## Formation energy, lattice parameter b and mean nearest-neighbour distance of crystals of space group Fmmm that contain copper

Here are 6 crystals of space group Fmmm that contain copper with their formation energy, lattice parameter b and mean nearest-neighbour distance. The values come from PBEsol calculations run in GPAW. The mean atomic mass column isn't a calculated result. It follows directly from the formula.

```
crystal  formation energy (eV/atom)   b (Å)  mean nearest-neighbour distance (Å)  mean atomic mass (u)
AlCuSn                         0.00  8.9403                                2.676                 69.75
AlTlCu                         0.13  8.5415                                2.668                 98.30
AlInCu                        -0.04  8.8468                                2.636                 68.45
CuGe2                          0.09  8.5767                                2.597                 69.60
CdCuSi                         0.16  8.2022                                2.595                 68.01
AlGaCu                        -0.13  8.5144                                2.533                 53.42
```

As a rule, though with exceptions, the lattice parameter b is larger where the mean nearest-neighbour distance is larger. AlTlCu and AlInCu go against this. AlTlCu has the larger mean nearest-neighbour distance of the two (2.668 Å against 2.636 Å), yet its lattice parameter b is smaller: 8.5415 Å against 8.8468 Å. The largest lattice parameter b belongs to AlCuSn (8.9403 Å), the smallest to CdCuSi (8.2022 Å). AlGaCu 8.5144 Å, AlInCu 8.8468 Å, AlTlCu 8.5415 Å: a step down the group each time, but no steady rise or fall in the lattice parameter b.